### Table of mean nearest-neighbour distance and density, crystals of space group P3m1

The table lists mean nearest-neighbour distance and density for 8 crystals of space group P3m1, calculated with PET-OMat-S in UPET. Atomic masses were taken from the formulas. They are not calculation output.

```json
[
  {"crystal": "In6SbAs4P", "mean atomic mass (u)": 95.11, "mean nearest-neighbour distance (Å)": 2.6710, "density (g/cm³)": 5.228},
  {"crystal": "In2BSb2P", "mean atomic mass (u)": 85.82, "mean nearest-neighbour distance (Å)": 2.4504, "density (g/cm³)": 5.353},
  {"crystal": "VWC", "mean atomic mass (u)": 82.26, "mean nearest-neighbour distance (Å)": 2.0600, "density (g/cm³)": 11.568},
  {"crystal": "GaIn2P3", "mean atomic mass (u)": 65.38, "mean nearest-neighbour distance (Å)": 2.4783, "density (g/cm³)": 4.417},
  {"crystal": "Co2NiCu2", "mean atomic mass (u)": 60.73, "mean nearest-neighbour distance (Å)": 2.4727, "density (g/cm³)": 9.004},
  {"crystal": "MgZn5Se2S4", "mean atomic mass (u)": 53.12, "mean nearest-neighbour distance (Å)": 2.3832, "density (g/cm³)": 4.045},
  {"crystal": "MgGeN2", "mean atomic mass (u)": 31.24, "mean nearest-neighbour distance (Å)": 1.8927, "density (g/cm³)": 4.205},
  {"crystal": "Al7BN8", "mean atomic mass (u)": 19.48, "mean nearest-neighbour distance (Å)": 1.8345, "density (g/cm³)": 3.205}
]
```

Mean nearest-neighbour distance is largest for In6SbAs4P, at 2.6710 Å, and smallest for Al7BN8, at 1.8345 Å. As a rule, the mean nearest-neighbour distance is larger in crystals whose mean atomic mass is higher. The tendency does not hold for In2BSb2P and GaIn2P3. Despite a higher mean atomic mass (85.82 u against 65.38 u), In2BSb2P has a smaller mean nearest-neighbour distance, 2.4504 Å against 2.4783 Å.

Calculations like these say nothing about synthesis. Some of the crystals listed exist only on paper.